**Values of mean nearest-neighbour distance and elastic constant C13 in crystals that contain lanthanum**

Calculations with SevenNet-0, run in SevenNet 0.13.0, provide the mean nearest-neighbour distance and elastic constant C13 of the 7 crystals that contain lanthanum below.

```
crystal    structure  mean nearest-neighbour distance (Å)  C13 (GPa)
LaScAl2O6      P-3m1                               1.9471     145.26
LaYAl2O6       P-3m1                               1.9617     141.53
La2NiSiO6     P4/mmm                               1.9979     115.88
LaScIn2O6         R3                               2.1489      88.11
LaLuY2O6        P3m1                               2.3079      94.60
LaLuPCl          R3m                               2.7734      46.64
LiLa3In4        I4mm                               3.1983      36.46
```

The table shows a tendency for the elastic constant C13 to be lower when the mean nearest-neighbour distance is larger. Against the trend, the elastic constant C13 of LaLuY2O6 is higher than that of LaScIn2O6, 94.60 GPa against 88.11 GPa, although its mean nearest-neighbour distance is larger, 2.3079 Å against 2.1489 Å. LaScAl2O6 shows the highest elastic constant C13 in the table, at 145.26 GPa, while LiLa3In4 shows the lowest elastic constant C13, at 36.46 GPa.